For this table we took 9 crystals that contain gallium and ran r2SCAN+D3(BJ)-ATM calculations in the unnamed plane-wave code to get their formation energy and density of states near the Fermi level. We did not compute the mean atomic mass. We just read it off the chemical formula.

```
crystal      structure  formation energy (eV/atom)  mean atomic mass (u)  DOS within 0.2 eV of the Fermi level (states/eV per atom)
Ga2PN             P3m1                      -0.031                  46.1                                                       0.17
GaInTe3            R32                      -0.238                 113.5                                                       0.13
GaS        zinc blende                      -0.239                  50.9                                                       0.79
Ga2SbP             R3m                      -0.278                  73.0                                                       0.01
Ga3InAsN3         Amm2                      -0.307                  55.1                                                       0.06
GaInSe3            R32                      -0.560                  84.3                                                       0.12
SrGa2           P6/mmm                      -0.610                  75.7                                                       0.39
LaGaAu        P6_3/mmc                      -0.848                 135.2                                                       0.71
GaCuO2            P3m1                      -1.170                  41.3                                                       0.34
```

Between formation energy and density of states near the Fermi level we found no clear relation in this table. The formation energy alone did not settle the density of states near the Fermi level. GaInTe3 at -0.238 eV/atom and GaS at -0.239 eV/atom were close in formation energy, yet their densities of states near the Fermi level were 0.13 states/eV per atom and 0.79 states/eV per atom.